## Computed maximum atomic spin moment and gap between filled and empty levels for point defects in crystals that contain oxygen

The table below gives the maximum atomic spin moment and gap between filled and empty levels of 15 point defects in crystals that contain oxygen, all calculated with r2SCAN+rVV10 in VASP.

| crystal | crystal structure | defect | max. spin moment of an atom (μB) | gap between filled and empty levels (eV) |
|---|---|---|---|---|
| CrO3 | Ama2 | 4.17% N | 0.6 | 1.61 |
| MgH2O2 | P-3m1 | H vacancy, cell of 44 atoms | 0.7 | 1.40 |
| NiIClO8 | R3 | N-doped, cell of 33 atoms | 1.7 | 1.23 |
| Bi2SeO5 | Aem2 | Ge-doped, cell of 32 atoms | 0.4 | 1.20 |
| PbC2O4 | P-1 | N-doped, cell of 28 atoms | 0.3 | 1.11 |
| CuSiO3 | Pmma | 25% Sn | 0.7 | 1.10 |
| Ba2ZrHfO6 | Fm-3m | 25% V | 1.0 | 0.76 |
| PbO | Pbcm | Ag-doped, cell of 32 atoms | 0.3 | 0.50 |
| LiAlO2 | R-3m | Cd-doped, cell of 64 atoms | 0.3 | 0.30 |
| MoO3 | Pnma | 12.5% Li | 0.8 | 0.14 |
| Sc2Ti2O7 | C2/m | 25% Pb | 0.2 | 0.11 |
| HgO | P3_221 | Co-doped, cell of 24 atoms | 2.6 | 0.07 |
| ZrO2 | P4_2/nmc | Y-doped, cell of 24 atoms | 0.1 | 0.00 |
| CdH2O2 | P-3m1 | Cd vacancy, cell of 29 atoms | 0.3 | 0.00 |
| NiH2O2 | P-3m1 | H vacancy, cell of 44 atoms | 1.7 | 0.00 |

As far as this table goes, knowing the gap between filled and empty levels of a crystal tells you little about its maximum atomic spin moment.